# Point defects in crystals that contain titanium: distance to the site's neighbours and change in volume per atom

For 18 point defects in crystals that contain titanium, the following table gives the distance to the site's neighbours and change in volume per atom as calculated with PET-OMat-S in UPET.

```
crystal	crystal structure	defect	mean distance to neighbours (Å)	change in volume (%)
TiTaW2	P2/m	25% Bi	3.049	6.18
Hf2TiCN2	P3m1	Si-doped, cell of 24 atoms	2.408	4.51
Ba2TiSnO6	Amm2	8.33% F	2.221	3.95
Ti3NiCu2S8	R-3m	Cd-doped, cell of 28 atoms	2.465	3.49
Ti7NbSi8	Pmmm	Zr-doped, cell of 32 atoms	2.904	2.29
Hf2TiVSi4	Pm	Sc-doped, cell of 32 atoms	2.731	1.75
La2Ti2O7	Cmc2_1	In-doped, cell of 44 atoms	2.140	0.99
ZrHfTiN3	P3m1	Nb-doped, cell of 24 atoms	2.250	0.99
TiSi2C3	P3m1	Hf-doped, cell of 48 atoms	2.105	0.98
TiPt3	P6_3/mmc	8.33% Au	2.812	0.90
TiSi	Cmmm	6.25% Ge	2.791	0.77
Ti3TaSi3Ge	Pmm2	Nb-doped, cell of 32 atoms	2.866	0.71
Hf3TiN2	Cc	Nb-doped, cell of 36 atoms	2.213	0.35
Ti3Ir	Pm-3n	Pt-doped, cell of 32 atoms	2.821	0.21
ZrHfTi2N4	I-4m2	Mo-doped, cell of 32 atoms	2.249	0.10
TiO2	I4_1/amd	10% V, +0.75% biaxial strain in the (001) plane	1.961	-0.02
Ti2Al2RhIrRu2	I4mm	Ni-doped, cell of 32 atoms	2.805	-0.51
HfTi3	P4/mmm	Mo-doped, cell of 32 atoms	2.982	-1.23
```

Comparing the distance to the site's neighbours with the change in volume per atom, we see no consistent pattern in this table. The distance to the site's neighbours ranges from 1.961 Å for TiO2 with 10% V to 3.049 Å for TiTaW2 with 25% Bi.

Of the crystals in the table, 3 contain oxygen. Their mean distance to the site's neighbours is 2.107 Å, that of the others 2.630 Å. The distance to the site's neighbours hardly separates Ba2TiSnO6 with 8.33% F (2.221 Å) from Mo-doped ZrHfTi2N4 (2.249 Å), yet their change in volume per atom does: 3.95 % against 0.10 %.